The substitution energy and maximum gap near the Fermi level of point defects in crystals that contain tungsten

The table below lists the substitution energy and maximum gap near the Fermi level of 13 point defects in crystals that contain tungsten, all calculated with PBE+D3(BJ) in GPAW.

| crystal | crystal structure | defect | substitution energy (eV) | max. gap near the Fermi level (eV) |
|---|---|---|---|---|
| WMoP2Cl2 | P3m1 | O-doped, cell of 24 atoms | -1.31 | 0.315 |
| W2MoS6 | Cm | Ta-doped, cell of 36 atoms | -0.61 | 0.790 |
| WMoSe2S2 | P-6m2 | Ta-doped, cell of 24 atoms | -0.45 | 0.296 |
| WMo3Se4S4 | P3m1 | Ta-doped, cell of 36 atoms | -0.11 | 0.287 |
| WMoTe2Se2 | P3m1 | Br-doped, cell of 24 atoms | 1.10 | 0.507 |
| W3MoSe8 | Pmm2 | P-doped, cell of 24 atoms | 1.14 | 0.438 |
| WMo3Se7S | P3m1 | I-doped, cell of 36 atoms | 1.37 | 0.382 |
| W2Mo2SeS7 | Cm | Cl-doped, cell of 24 atoms | 1.44 | 0.555 |
| W3MoSe2S6 | Pm | P-doped, cell of 24 atoms | 1.62 | 0.612 |
| WS2 | P6_3/mmc | P-doped, +2% biaxial strain in the (0001) plane, cell of 24 atoms | 1.73 | 0.411 |
| WMoS4 | P-6m2 | Re-doped, cell of 24 atoms | 1.86 | 0.591 |
| WMo3S8 | Pmm2 | In-doped, cell of 24 atoms | 5.54 | 0.240 |
| W2SeS3 | P3m1 | Bi-doped, cell of 24 atoms | 5.75 | 0.314 |

- There is no obvious pattern linking the maximum gap near the Fermi level to the substitution energy in this set.
- No crystal in the table has a maximum gap near the Fermi level above that of Ta-doped W2MoS6, which comes to 0.790 eV, and none falls below that of In-doped WMo3S8, at 0.240 eV.
- O-doped WMoP2Cl2 (0.315 eV) and Bi-doped W2SeS3 (0.314 eV) are a near match in maximum gap near the Fermi level. In substitution energy, however, they stand well apart, at -1.31 eV and 5.75 eV.

The defects are taken to be neutral, and the energies count atoms as exchanged with the elements in their pure form.